**Crystals of four elements: effective electron mass and band gap**

The table lists effective electron mass and band gap for 10 crystals of four elements. All values were calculated with PBEsol in GPAW.

| crystal | electron mass (mₑ) | band gap (eV) |
|---|---|---|
| BaSr2Sn3O9 (P-3m1) | 0.186 | 1.16 |
| Y3Al3In2N8 (Cm) | 0.478 | 1.18 |
| Al10Sb5As4P (P1) | 0.341 | 0.97 |
| ZrHfGe2O8 (P-4m2) | 0.575 | 2.94 |
| Ge2SnS5O (P1) | 0.384 | 1.50 |
| YSc2InN4 (Pmmm) | 0.277 | 0.61 |
| AlB2BiO6 (C2) | 0.853 | 4.09 |
| ZrTiGe2O6 (Fm-3m) | 0.271 | 1.66 |
| Cs4SnPb3Cl12 (Im-3m) | 0.227 | 1.39 |
| Sr2PdTeO6 (I4/m) | 1.299 | 0.91 |

In this table, effective electron mass and band gap show no clear relation. Of all entries, Sr2PdTeO6 has the largest effective electron mass (1.299 mₑ) and BaSr2Sn3O9 the smallest (0.186 mₑ).